Values of effective electron masses for 16 crystals that contain silicon follow. They were calculated with LDA in CP2K. Mean atomic masses follow from the formulas, not from the calculations.

```
crystal     structure  electron mass (mₑ)  mean atomic mass (u)
SiC             P-6m2               0.349                    20
Si5GeN8           I-4               0.615                    23
ScVSi2O8        I-4m2               2.179                    23
Si7SnC8            Pm               0.355                    26
Si13C              R3               0.260                    27
Si2SnO6            C2               0.548                    30
ZnSiN2         P2_1/c               0.386                    30
ZrSiO4          F-43m               0.627                    31
Si13Ge             R3               0.255                    31
Mg2SiSnN4         I-4               0.285                    31
Si3Ge2SnN8         Pm               0.404                    33
Si13Sn             R3               0.254                    35
ZrSi5Ge2C4         R3               0.668                    35
Si2SeS3            Cm               0.761                    39
SnSiO3           Amm2               0.541                    39
SiGe4SnN8        C2/m               0.304                    39
```

ScVSi2O8 has the largest effective electron mass (2.179 mₑ), Si13Sn the smallest effective electron mass (0.254 mₑ). Across the table, mean atomic mass and effective electron mass vary without a clear relation. The 4 crystals that contain oxygen have a mean effective electron mass of 0.974 mₑ, the others one of 0.408 mₑ.